### Crystals of space group Cmmm, transverse speed of sound, formation energy, Young's modulus and Poisson's ratio

This entry collects transverse speed of sound, formation energy, Young's modulus and Poisson's ratio of 8 crystals of space group Cmmm. We calculated everything with PBEsol, using GPAW 26.7.0.

| crystal | transverse speed of sound (km/s) | formation energy (eV/atom) | Young's modulus (GPa) | Poisson's ratio |
|---|---|---|---|---|
| TiTaAl6 | 4.434 | −0.3693 | 240.9 | 0.1812 |
| TiSiO4 | 5.916 | −2.8586 | 371.9 | 0.2591 |
| W4C3 | 3.574 | 0.0106 | 533.8 | 0.2662 |
| LuYOs4Si4 | 2.735 | −0.7009 | 226.0 | 0.2990 |
| NbW3 | 2.797 | −0.0490 | 339.2 | 0.3014 |
| ZnCdF4 | 2.250 | −2.1931 | 73.5 | 0.3780 |
| CdCoF4 | 2.259 | −1.8466 | 72.8 | 0.3818 |
| Al3Sn | 1.568 | 0.1368 | 30.3 | 0.4229 |

Knowing the formation energy here doesn't tell you much about the transverse speed of sound. Of all crystals in the table, Al3Sn has the highest formation energy (0.1368 eV/atom) and TiSiO4 the lowest formation energy (−2.8586 eV/atom).